Below you'll find electron affinity, band gap and ionisation energy of 6 films that contain oxygen, as calculated with PBE in SIESTA. Before these runs, all structures were relaxed with r2SCAN.

```
crystal,crystal structure,film,electron affinity (eV),band gap (eV),ionisation energy (eV)
NaBrO3(001),P2_13,10.0 Å,2.09,4.405,6.50
MgO(110),zinc blende,16.3 Å,2.25,2.987,5.24
ZrTiO4(001),P2_1,10.3 Å,1.45,2.666,4.12
MgZn3Cd2O6(10-10),P31m,15.3 Å,4.47,1.087,5.56
HfSiO4(010),Cmmm,16.4 Å,5.51,1.409,6.92
GeO2(110),rutile,15.6 Å,6.16,1.483,7.64
```

GeO2(110) has the highest ionisation energy here (7.64 eV), and ZrTiO4(001) the lowest (4.12 eV). In general, a higher ionisation energy comes with a larger electron affinity in this table. Not every crystal follows the trend. For NaBrO3(001) the ionisation energy is 6.50 eV, higher than the 5.24 eV of MgO(110), and still its electron affinity (2.09 eV) is smaller than that of MgO(110) (2.25 eV).